Crystals of space group P2_1/m compared by shear modulus, Debye temperature and volume per atom

The table lists the shear modulus, Debye temperature and volume per atom of 6 crystals of space group P2_1/m, calculated with PBEsol in VASP.

| crystal | shear modulus (GPa) | elastic Debye temperature (K) | volume per atom (Å³) |
|---|---|---|---|
| AgMo | 67 | 333.67 | 15.99 |
| HfTiS4 | 40 | 345.18 | 18.10 |
| HfTiSe4 | 32 | 253.62 | 21.05 |
| SrTeO3 | 22 | 268.86 | 16.17 |
| Ba2BrClF2 | 20 | 230.62 | 23.46 |
| NaClO3 | 7 | 227.74 | 13.92 |

The volume per atom ranges from 13.92 Å³ for NaClO3 to 23.46 Å³ for Ba2BrClF2. In this table the volume per atom and the shear modulus show no clear relation. The volume per atom hardly differs between AgMo and SrTeO3 (15.99 Å³, 16.17 Å³), while the shear modulus does: 67 GPa against 22 GPa.